The values of volume per atom and density in this table are calculated, not measured. They come from PET-OMat-S runs in UPET for 12 crystals that contain carbon. The mean atomic mass needs no calculation. The formula fixes it.

```
crystal       structure  mean atomic mass (u)  volume per atom (Å³)  density (g/cm³)
Si6Ge5C            P3m1                 45.31                  19.9             3.78
Zr2TiC         P6_3/mmc                 60.58                  17.4             5.77
NbSi5Ge3C3         P3m1                 40.60                  15.0             4.50
Nb4AlGaC2         P-3m1                 61.54                  14.8             6.90
Nb2C              P-31m                 65.94                  14.3             7.67
ZnCN2             I-42d                 26.35                  13.6             3.21
GeC                  Pm                 42.32                  12.7             5.53
Na3MnPCO7        P2_1/m                 21.45                  12.5             2.85
ZrMoCN              R3m                 53.30                  11.3             7.80
HfTiTa2Nb2C6       P3m1                 70.51                  11.3            10.33
Ta2Nb2C3N          P3m1                 74.72                  11.2            11.10
SiC                Iba2                 20.05                  10.1             3.29
```

A higher mean atomic mass usually goes with a higher density here. This is a tendency, not a strict rule. Compare Nb4AlGaC2 with ZrMoCN. The mean atomic mass of Nb4AlGaC2 is higher, at 61.54 u versus 53.30 u. Its density, at 6.90 g/cm³ versus 7.80 g/cm³, is lower all the same. The volume per atom of Nb4AlGaC2 is 14.8 Å³. For ZrMoCN it is 11.3 Å³. This is why Nb4AlGaC2 is the less dense of the two despite its heavier atoms. Density is mean atomic mass divided by volume per atom.